Crystals that contain oxygen and their calculated effective electron mass and band gap

Listed below are the effective electron mass and band gap of 6 crystals that contain oxygen, as calculated in CP2K 2026.2 with PBE. The crystal structures used in these calculations had previously been relaxed with PBEsol.

```
crystal           electron mass (mₑ)  band gap (eV)
Au8SO3 (P-42m)                 0.613            0.4
TaCuO3 (R-3c)                  0.582            0.7
Ca2TiPtO6 (C2/m)               0.844            1.2
RbSbO2 (C2/c)                  1.064            2.2
Rb3KHg2O4 (Amm2)               0.784            2.2
KTa3O8 (Pmmn)                  1.072            3.2
```

The effective electron mass ranges from 0.582 mₑ for TaCuO3 to 1.072 mₑ for KTa3O8. Crystals with a larger effective electron mass tend to have a larger band gap as well, although the relation is not strict. Compared with TaCuO3, Au8SO3 has the larger effective electron mass (0.613 mₑ against 0.582 mₑ) and nevertheless the smaller band gap (0.4 eV against 0.7 eV), contrary to the tendency.